With PBE+D3(BJ) in VASP 6.6.1, the defect formation energy, maximum shift of a host atom and outward shift of the neighbours were calculated for 14 sulfur vacancies in crystals that contain sulfur. The results are listed in the table.

```
crystal    crystal structure                                      defect  defect formation energy (eV)  max. shift of a host atom (Å)  mean outward shift of neighbours (Å)
HfSeS                   P3m1   S vacancy (site 2 of 3), cell of 35 atoms                           4.3                           0.06                                   0.1
WSeS                   P-3m1   S vacancy (site 1 of 2), cell of 35 atoms                           3.7                           0.04                                   0.0
NbW2MoS8                Pmm2   S vacancy (site 4 of 4), cell of 23 atoms                           3.7                           0.04                                   0.0
NbVW2S8                 P3m1   S vacancy (site 1 of 8), cell of 35 atoms                           3.6                           0.03                                   0.0
W4SeS7                    Pm   S vacancy (site 1 of 7), cell of 23 atoms                           3.5                           0.05                                   0.0
NbMo3S8                 Pmm2   S vacancy (site 2 of 4), cell of 23 atoms                           3.5                           0.05                                   0.0
W2Mo2SeS7                 Cm   S vacancy (site 1 of 7), cell of 23 atoms                           3.4                           0.07                                   0.0
Ta3NbS8                 Imm2   S vacancy (site 2 of 4), cell of 23 atoms                           2.9                           0.40                                   0.2
NbWTeS3                 P3m1   S vacancy (site 2 of 3), cell of 23 atoms                           2.8                           0.14                                  −0.1
Nb3WSeS7                P3m1   S vacancy (site 3 of 7), cell of 35 atoms                           2.8                           0.45                                   0.2
TiSnS4                 P-3m1  S vacancy (next to 3 Sn), cell of 23 atoms                           1.8                           0.77                                   0.0
ZrSnSe2S2               P3m1  S vacancy (next to 3 Sn), cell of 23 atoms                           1.7                           0.68                                   0.0
CuC2S2N2                 P-1                 S vacancy, cell of 27 atoms                           1.6                           0.59                                   0.1
InSb3S6                  R3m   S vacancy (site 1 of 6), cell of 29 atoms                           1.5                           0.17                                  −0.2
```

At the top of the range in maximum shift of a host atom stands the S vacancy in TiSnS4, with 0.77 Å. At the bottom stands the S vacancy in NbVW2S8, with 0.03 Å. On the whole, the maximum shift of a host atom is smaller in crystals whose defect formation energy is higher. The trend is not without exceptions. Against this tendency, the maximum shift of a host atom of the S vacancy in HfSeS (0.06 Å) is larger than that of the S vacancy in NbVW2S8 (0.03 Å), although the S vacancy in HfSeS has a higher defect formation energy (4.3 eV against 3.6 eV). The S vacancy in TiSnS4 and the S vacancy in InSb3S6 form a further exception. Defect formation energy: 1.8 eV for the S vacancy in TiSnS4, 1.5 eV for the S vacancy in InSb3S6. So the higher defect formation energy belongs to the S vacancy in TiSnS4. Maximum shift of a host atom: 0.77 Å for the S vacancy in TiSnS4, 0.17 Å for the S vacancy in InSb3S6. Against the tendency, the maximum shift of a host atom of the S vacancy in TiSnS4 is larger. The crystals that contain tungsten number 7. A mean maximum shift of a host atom of 0.12 Å is found for them, against 0.39 Å for the rest. All defects are taken as neutral, and their energies refer to atoms exchanged with the pure elements.